The table lists the maximum atomic spin moment and density of states near the Fermi level of 15 films with (100) faces, calculated with PBE in VASP. These calculations were performed on structures that had already been relaxed at the PBEsol level.

```
crystal          crystal structure                     film  max. spin moment of an atom (μB)  DOS within 0.2 eV of the Fermi level (states/eV per atom)
LuTi2Ge2Sb(100)                  –   7 Å, Lu at the surface                               0.4                                                       0.81
VO2(100)                    rutile                   11.3 Å                               1.3                                                       0.44
V5Se2O8(100)                     –  11 Å, Se at the surface                               1.3                                                       0.46
CoCu2(100)                    C2/m                    6.1 Å                               1.5                                                       1.08
CoNiCu(100)                   C2/m                    6.1 Å                               1.7                                                       1.40
Co3Ag(100)                    Pmmn                    8.2 Å                               1.8                                                       1.07
Co2NiCu(100)                I4/mmm                    5.1 Å                               1.9                                                       1.34
CoAu3Pd(100)                     –   8 Å, Co at the surface                               1.9                                                       1.34
TlFeNiS2(100)                I-4m2                    3.7 Å                               2.0                                                       0.70
Cr2SO3(100)                      –    9 Å, S at the surface                               2.4                                                       0.35
MnAlGe(100)                 P4/nmm                    7.7 Å                               2.7                                                       0.64
Fe2Co5(100)                   C2/m                    4.1 Å                               2.8                                                       0.93
MnAs(100)                     Pnma                    8.1 Å                               3.2                                                       0.61
CaMnBi2(100)                P4/nmm                    9.0 Å                               3.2                                                       0.65
MnGaNi2(100)                I4/mmm                    5.6 Å                               3.8                                                       0.67
```

In this table, the maximum atomic spin moment does not follow the density of states near the Fermi level in any clear way. The largest maximum atomic spin moment in the table is found for MnGaNi2(100) (3.8 μB), the smallest for LuTi2Ge2Sb(100) (0.4 μB). Averaged over the 4 crystals that contain manganese, the maximum atomic spin moment is 3.2 μB. For the other crystals the average is 1.7 μB.